### Calculated change in volume per atom and distance to the site's neighbours for point defects in crystals that contain vanadium

Here we have 17 point defects in crystals that contain vanadium, and for each one the table lists the change in volume per atom and distance to the site's neighbours, which we calculated with SevenNet-l3i5 in SevenNet.

| crystal | crystal structure | defect | change in volume (%) | mean distance to neighbours (Å) |
|---|---|---|---|---|
| TaNb2VO10 | Amm2 | 12.5% Ti | -0.340 | 1.91 |
| VCoSi | half-Heusler | 12.5% Ti | 0.686 | 2.38 |
| ZrTiVN3 | P-3m1 | 5.56% S | 2.307 | 2.46 |
| LuVS4 | I4_1/amd | Ti-doped, cell of 36 atoms | 0.836 | 2.25 |
| ScVO4 | I4_1/a | 25% Pb | 3.724 | 2.09 |
| TiV3O8 | P2/m | 6.25% P | 10.736 | 1.68 |
| VFeO4 | Cmcm | Sn-doped, cell of 36 atoms | 1.072 | 1.96 |
| VSi5C6 | P-4m2 | 10% Sb | 4.083 | 2.11 |
| Ti5VO10 | Amm2 | 5% N | -0.587 | 1.98 |
| TaNbV2O10 | P4 | 5% N | 0.767 | 1.68 |
| Mg2V2O7 | C2/m | P-doped, cell of 33 atoms | 3.704 | 2.18 |
| TaVN2 | P-6 | 11.1% Sb | 1.526 | 2.34 |
| VMoB4 | Pmmm | Ti-doped, cell of 24 atoms | 0.806 | 2.36 |
| Ta2VN3 | P-6 | 25% Nb, −2.25% biaxial strain in the (0001) plane | 0.186 | 2.15 |
| V3Co4MoSi4 | P-43m | 12.5% Ga | 0.511 | 2.43 |
| Hf2VN3 | P-3m1 | 8.33% Zr | 0.283 | 2.27 |
| VGe3 | Pm-3n | 25% Hf | 2.879 | 2.99 |

So here the distance to the site's neighbours doesn't follow the change in volume per atom in any obvious way. Averaged over the 3 crystals that contain titanium, the change in volume per atom is 4.152 %, while the others come to 1.480 %. For change in volume per atom, the two ends are TiV3O8 with 6.25% P at 10.736 % and Ti5VO10 with 5% N at -0.587 %.